The table holds calculated density of states near the Fermi level, net spin moment per atom, surface energy and work function. It covers 6 films with (100) faces. The calculations used PBEsol in the unnamed plane-wave code.

```
crystal        crystal structure   film  DOS within 0.2 eV of the Fermi level (states/eV per atom)  net moment per atom (μB)  surface energy (J/m²)  work function (eV)
MnFe5(100)                  C2/m  6.8 Å                                                        1.2                     2.066                    3.2               4.345
MnGaNi2(100)              I4/mmm  5.6 Å                                                        0.7                     1.059                    2.1               4.526
NaMnP(100)                P4/nmm  7.4 Å                                                        0.6                     0.661                    1.2               3.304
YMnSi(100)                P4/nmm  9.7 Å                                                        0.8                     0.641                    1.8               3.547
FeCoB2(100)               Pmn2_1  9.0 Å                                                        0.6                     0.271                    3.4               5.150
ThFe2Si2(100)             I4/mmm  6.0 Å                                                        1.1                     0.231                    2.5               4.175
```

The largest work function belongs to FeCoB2(100), at 5.150 eV. The smallest work function belongs to NaMnP(100), at 3.304 eV. There is a positive tendency. Where the surface energy is higher, the work function is mostly larger too. Compare MnFe5(100) and MnGaNi2(100). The surface energy of MnFe5(100) is higher: 3.2 J/m² against 2.1 J/m². But its work function is smaller: 4.345 eV against 4.526 eV. Crystals that contain iron: 3 entries, mean work function 4.557 eV. All others: mean work function 3.792 eV.